Films with (001) faces that contain nitrogen and their surface energy, minimum direct gap and electron affinity

The table lists 10 films with (001) faces that contain nitrogen together with their surface energy, minimum direct gap and electron affinity, as calculated with r2SCAN in VASP.

| crystal | crystal structure | film | surface energy (J/m²) | minimum direct gap (eV) | electron affinity (eV) |
|---|---|---|---|---|---|
| AlN(001) | rock salt | 8.1 Å | 1.6 | 3.85 | 1.117 |
| Li4HN(001) | I4_1/a | 9.8 Å | 0.9 | 1.40 | 1.239 |
| Hf2N2O(001) | C2/c | 4.8 Å | 2.3 | 1.16 | 1.892 |
| Sc2AlN3(001) | C2/m | 11.8 Å | 2.2 | 1.49 | 2.518 |
| YSc2N3(001) | Cmcm | 9.3 Å | 1.1 | 0.63 | 2.786 |
| YSc4N5(001) | I4/m | 6.8 Å | 1.3 | 0.63 | 2.868 |
| YWN3(001) | C2/c | 8.7 Å | 1.8 | 1.88 | 3.820 |
| AlGaInN3(001) | P2_1 | 9.8 Å | 2.1 | 2.02 | 4.294 |
| TaNO(001) | P2_1/c | 5.2 Å | 1.6 | 2.21 | 4.524 |
| HfMoN2O2(001) | C2/m | 13.0 Å | 0.7 | 1.57 | 5.835 |

Put side by side, the electron affinity and minimum direct gap values show no clear pattern. The 3 crystals that contain aluminium have a mean minimum direct gap of 2.45 eV, compared with 1.35 eV for the rest.